The 12 films that contain oxygen in the table below were treated with revPBE in SIESTA, and their calculated mean nearest-neighbour distance and electron affinity are listed.

| crystal | crystal structure | film | mean nearest-neighbour distance (Å) | electron affinity (eV) |
|---|---|---|---|---|
| HfO2(001) | rutile | 8.1 Å | 2.0157 | 1.65 |
| In2O3(0001) | R-3c | 7.4 Å | 2.1181 | 5.17 |
| TiSnO4(010) | – | 10 Å, O at the surface | 1.9921 | 5.62 |
| Ag6SeO2(111) | – | 8 Å, Se at the surface | 2.1847 | 4.36 |
| HfGeO4(10-10) | P6_3mc | 5.2 Å | 1.8091 | 4.20 |
| TiO2(010) | Pnma | 3.7 Å | 1.8325 | 4.20 |
| Ag6SO2(111) | – | 8 Å, S at the surface | 2.1680 | 4.46 |
| NaBiO2(001) | C2/c | 7.2 Å | 2.2806 | 2.62 |
| Ag2O(111) | – | 8 Å, O at the surface | 2.1146 | 4.55 |
| Nb2O5(100) | C2/m | 12.9 Å | 1.8733 | 4.15 |
| YTaO4(100) | I-4m2 | 8.0 Å | 1.9871 | 2.70 |
| Ta2O5(010) | Pmmn | 19.7 Å | 1.9170 | 4.12 |

Of the crystals considered, TiSnO4(010) has the largest electron affinity, at 5.62 eV, whereas HfO2(001), at 1.65 eV, has the smallest. We find no evident correlation between the mean nearest-neighbour distance and the electron affinity across these crystals.